Listed here are formation energy and mean nearest-neighbour distance for 9 crystals of space group Ima2. They were obtained from calculations with UPET at the PET-OMat-S level.

```
crystal,formation energy (eV/atom),mean nearest-neighbour distance (Å)
Ba2ZnBiP,-0.765,2.935
HfPbN2,-0.750,2.130
TiPbN2,-0.645,2.046
Al3GaSbAs3,-0.341,2.510
CsNaGeAs2,-0.326,2.791
KNaGeAs2,-0.324,2.799
RbNaGeAs2,-0.310,2.782
TiCoMo,-0.162,2.499
K2BaSi4,-0.159,2.807
```

Of the crystals listed, K2BaSi4 has the highest formation energy, at -0.159 eV/atom, and Ba2ZnBiP the lowest, at -0.765 eV/atom. Within this set, the formation energy does not follow the mean nearest-neighbour distance in any evident way. Replacing one element by the next one down its group does not shift the formation energy in a consistent direction: KNaGeAs2 -0.324 eV/atom, RbNaGeAs2 -0.310 eV/atom, CsNaGeAs2 -0.326 eV/atom.